# Calculated Fermi velocity and net spin moment per atom of crystals that contain iron

Calculations with LDA, performed in CP2K, provide the Fermi velocity and net spin moment per atom of the 20 crystals that contain iron shown below. Before these calculations, all structures had been relaxed using PBEsol.

```
crystal,structure,mean Fermi velocity (×10⁵ m/s),net moment per atom (μB)
Fe3Co,Immm,4.62,2.357
Fe2CoNi,P2/m,2.80,1.929
TiVFe2,P4/mmm,2.57,0.181
FeCoNi,Imm2,2.57,1.627
GaFeCo2,Heusler,5.63,1.261
CdFeNiPb,P4mm,2.66,0.678
AlFe2Sn,Heusler,2.78,0.098
FeNi3,R-3m,2.76,1.114
FeNiB2,Amm2,3.14,0.255
MnFeCo2,Imm2,3.30,2.237
FeNi3,I4/mmm,2.44,1.152
CrFeAsP,P3m1,1.86,0.000
FeO,P4_2/mmc,1.72,1.077
FeNi,P4/nmm,3.09,1.537
AlFeCo2,Heusler,5.92,1.239
Fe3Ni,Cmmm,3.03,2.035
CrFeAs2,P-3m1,1.68,0.000
Fe2Co,Fmmm,4.07,2.289
FeCoB2,Amm2,2.00,0.204
FeNiAgPb,P4mm,2.67,0.791
```

Across the table, the net spin moment per atom is usually larger where the Fermi velocity is higher. Compared with FeCoNi, FeNiB2 has a higher Fermi velocity (3.14 ×10⁵ m/s versus 2.57 ×10⁵ m/s) but a smaller net spin moment per atom (0.255 μB versus 1.627 μB), contrary to the general pattern. In the case of AlFe2Sn and FeNi3 (I4/mmm), too, the expected relation does not hold. The Fermi velocity of AlFe2Sn is higher (2.78 ×10⁵ m/s versus 2.44 ×10⁵ m/s for FeNi3 (I4/mmm)), but the net spin moment per atom of AlFe2Sn is smaller (0.098 μB versus 1.152 μB). Among these crystals, AlFeCo2 shows the highest Fermi velocity (5.92 ×10⁵ m/s), while CrFeAs2 shows the lowest (1.68 ×10⁵ m/s). The 8 crystals that contain cobalt have a mean Fermi velocity of 3.86 ×10⁵ m/s, compared with 2.53 ×10⁵ m/s for the rest.